Below are formation energy, volume per atom and band gap for 8 crystals of space group Cm, as obtained from calculations with PBEsol in VASP 6.6.1. The mean atomic mass follows directly from the composition and is not a calculation result.

| crystal | formation energy (eV/atom) | mean atomic mass (u) | volume per atom (Å³) | band gap (eV) |
|---|---|---|---|---|
| Li3AuH4O4 | -1.30 | 23.8 | 8.862 | 2.0 |
| SiGe4C | 0.36 | 55.1 | 18.723 | 0.0 |
| Al6Sb3AsP2 | -0.25 | 55.3 | 25.082 | 0.4 |
| AlGa2As2P | -0.38 | 57.9 | 21.872 | 1.3 |
| Ga5InAs3P3 | -0.30 | 65.1 | 22.199 | 0.6 |
| Al5InSb4As2 | -0.17 | 73.9 | 27.838 | 0.5 |
| AlGaIn4Sb6 | -0.07 | 107.2 | 32.690 | 0.0 |
| Hg3PbTe2Se2 | -0.15 | 152.8 | 33.133 | 0.2 |

Where the band gap is larger, the formation energy is usually lower. Compared with Al6Sb3AsP2, Al5InSb4As2 has a larger band gap (0.5 eV against 0.4 eV) but a higher formation energy (-0.17 eV/atom against -0.25 eV/atom), contrary to the tendency. The highest formation energy in the table belongs to SiGe4C (0.36 eV/atom), the lowest to Li3AuH4O4 (-1.30 eV/atom).